# Calculated band gaps of crystals that contain chlorine

Listed here are 16 crystals that contain chlorine together with their band gaps, as calculated in VASP 6.6.1 at the HSE06 level. The crystal structures were relaxed beforehand with PBE+D3(BJ). Unlike the other columns, the mean atomic mass is fixed by the formula and was not calculated.

```
crystal              mean atomic mass (u)  band gap (eV)
AlCl3 (C2/m)                           33           6.58
MgCl2 (Ibam)                           32           6.36
ScGaCl6 (R3)                           41           4.74
CuCl (P4_2/ncm)                        49           3.69
HfTiCl8 (P2)                           51           3.67
HfTiBrCl7 (P1)                         55           3.44
InAgCl4 (C2/m)                         61           3.25
ZrNCl (R-3m)                           47           2.78
Zr2BrN2Cl (R3m)                        54           2.62
AlCuCl2F2 (P4mm)                       33           2.38
YTaBr7Cl (P1)                          86           2.37
HfTiBrN2Cl (Pm)                        62           2.15
BiSbSe2Cl2 (P2_1/m)                    93           2.09
Bi2PICl2 (Pmn2_1)                     108           1.54
ScVAs2Cl2 (Pm)                         53           1.08
CuBiSbCl (P3m1)                       107           0.97
```

Where the band gap is larger, the mean atomic mass is usually lower, although the relation is not strict. HfTiCl8 and AlCuCl2F2 run against this trend. The band gap of HfTiCl8 is larger (3.67 eV versus 2.38 eV), while its mean atomic mass is higher (51 u versus 33 u). YTaBr7Cl and ScVAs2Cl2 also run against the trend: YTaBr7Cl has the larger band gap (2.37 eV against 1.08 eV), yet its mean atomic mass of 86 u is higher than that of ScVAs2Cl2 (53 u). The 3 crystals that contain bismuth have a mean band gap of 1.53 eV. For the remainder the mean is 3.47 eV. In terms of band gap, AlCl3 comes top with 6.58 eV and CuBiSbCl bottom with 0.97 eV. The band gap of AlCuCl2F2, 2.38 eV, is close to that of YTaBr7Cl, 2.37 eV. Their mean atomic mass, however, is quite different, at 33 u and 86 u.